Net spin moment per atom and formation energy of crystals that contain nickel

Here are the calculated net spin moment per atom and formation energy of 11 crystals that contain nickel. Method: PBE+U, run in VASP.

<table>
<tr><th>crystal</th><th>structure</th><th>net moment per atom (μB)</th><th>formation energy (eV/atom)</th></tr>
<tr><td>Li2Eu3Ni6</td><td>Im-3m</td><td>1.949</td><td>0.00</td></tr>
<tr><td>Mg4MnNi3O8</td><td>R-3m</td><td>0.687</td><td>-2.24</td></tr>
<tr><td>Mn3NiP4O16</td><td>Pm</td><td>0.542</td><td>-2.33</td></tr>
<tr><td>YNi2F8</td><td>I-42m</td><td>0.455</td><td>-2.89</td></tr>
<tr><td>Cd3Ni3B4O12</td><td>R3</td><td>0.091</td><td>-1.98</td></tr>
<tr><td>Ni5BiO8</td><td>R-3m</td><td>0.071</td><td>-1.18</td></tr>
<tr><td>K2NiSe2O6</td><td>R-3m</td><td>0.000</td><td>-1.61</td></tr>
<tr><td>V2NiPb2O8</td><td>P2_1/m</td><td>0.000</td><td>-1.96</td></tr>
<tr><td>Tl2Ni2O3F2</td><td>C2/m</td><td>0.000</td><td>-1.32</td></tr>
<tr><td>NaNiAsO4</td><td>R-3</td><td>0.000</td><td>-1.76</td></tr>
<tr><td>Sc2FeNiO6</td><td>P2_1/c</td><td>0.000</td><td>-2.60</td></tr>
</table>

In formation energy, YNi2F8 sits at the bottom with -2.89 eV/atom. Li2Eu3Ni6 sits at the top with 0.00 eV/atom. Knowing the formation energy of a crystal here does not tell much about its net spin moment per atom.